Sheets that contain tin and their calculated energy above the bulk and band gap

For 11 sheets that contain tin, we calculated the energy above the bulk and band gap with PBE+D3(BJ), using VASP 6.6.1, and collect the results in the following table.

```json
[
  {"crystal": "Zr2PtSnS8", "form": "2 layers", "energy above the bulk (J/m²)": 0.34, "band gap (eV)": 1.15},
  {"crystal": "HfSn2S6", "form": "single layer", "energy above the bulk (J/m²)": 0.33, "band gap (eV)": 1.02},
  {"crystal": "GeSnS4", "form": "2 layers", "energy above the bulk (J/m²)": 0.34, "band gap (eV)": 0.87},
  {"crystal": "CdGe2SnTe2", "form": "single layer", "energy above the bulk (J/m²)": 0.65, "band gap (eV)": 0.00},
  {"crystal": "CdSnS3", "form": "3 layers", "energy above the bulk (J/m²)": 0.48, "band gap (eV)": 0.00},
  {"crystal": "VSnSe4", "form": "single layer", "energy above the bulk (J/m²)": 0.47, "band gap (eV)": 0.00},
  {"crystal": "HfSnSe2S2", "form": "4 layers", "energy above the bulk (J/m²)": 0.38, "band gap (eV)": 0.00},
  {"crystal": "HfSnTe2S2", "form": "single layer", "energy above the bulk (J/m²)": 0.34, "band gap (eV)": 0.00},
  {"crystal": "CdSnS2", "form": "3 layers", "energy above the bulk (J/m²)": 0.42, "band gap (eV)": 0.00},
  {"crystal": "MoSnSe2S2", "form": "2 layers", "energy above the bulk (J/m²)": 0.50, "band gap (eV)": 0.00},
  {"crystal": "TiSn2Se3S3", "form": "2 layers", "energy above the bulk (J/m²)": 0.38, "band gap (eV)": 0.00}
]
```

Looking down the table, one sees that the band gap mostly runs opposite to the energy above the bulk: crystals with a higher energy above the bulk usually have a smaller band gap. A comparison of Zr2PtSnS8 with HfSn2S6 runs against this tendency: Zr2PtSnS8 has a higher energy above the bulk (0.34 J/m² against 0.33 J/m²), and yet its band gap, 1.15 eV, is larger than the 1.02 eV of HfSn2S6. Of all entries, CdGe2SnTe2 shows the highest energy above the bulk, at 0.65 J/m², while HfSn2S6 shows the lowest energy above the bulk, at 0.33 J/m².